Minimum direct gaps of crystals that contain gallium

Here are 20 crystals that contain gallium together with their minimum direct gaps. These values are calculated, not measured: the method is PBE, and the program is ABINIT. The atomic positions and cell shapes were taken from a relaxation with PBEsol. Unlike the other columns, the mean atomic mass was not calculated with the method above but worked out from the formula.

| crystal | structure | minimum direct gap (eV) | mean atomic mass (u) |
|---|---|---|---|
| Al7GaN8 | Cm | 3.86 | 23.2 |
| GaAl3N4 | Pm | 3.58 | 25.8 |
| AlGaBN3 | P3m1 | 3.36 | 24.9 |
| Al7GaN8 | Pmm2 | 3.28 | 23.2 |
| ScAlGaInO6 | R3 | 3.19 | 35.2 |
| YAl4GaN6 | Cm | 3.01 | 29.2 |
| ScGaN2 | R-3m | 2.90 | 35.7 |
| NbGaO4 | P-4m2 | 2.39 | 37.8 |
| AlGa2P3 | P3m1 | 1.96 | 43.2 |
| AlGa2P3 | I-4m2 | 1.78 | 43.2 |
| YGa3N4 | P3m1 | 1.69 | 44.3 |
| Al5GaP6 | Pm | 1.59 | 32.5 |
| Sc3GaN4 | Pm | 1.47 | 32.6 |
| InGaZnO4 | R3m | 1.31 | 44.8 |
| AlGa2InS6 | R3 | 1.17 | 47.4 |
| GaAlP2 | R3m | 1.06 | 39.7 |
| GaIn2P3 | I-4m2 | 0.85 | 65.4 |
| YGaN2 | P-3m1 | 0.67 | 46.7 |
| Ga2InB2P5 | I-4m2 | 0.45 | 43.1 |
| AlGa2Sb3 | P3m1 | 0.28 | 88.6 |

As a rule, a larger minimum direct gap tends to come with a lower mean atomic mass in this table, though not in every case. A departure from this is found for NbGaO4 and Al5GaP6. Although the minimum direct gap of NbGaO4 is larger (2.39 eV versus 1.59 eV), its mean atomic mass is higher (37.8 u versus 32.5 u). Of all the crystals listed, Al7GaN8 (Cm) has the largest minimum direct gap, 3.86 eV, while AlGa2Sb3 has the smallest, 0.28 eV. Some of the crystals in this list exist only on paper. Calculations of this kind do not settle whether all of them can be made.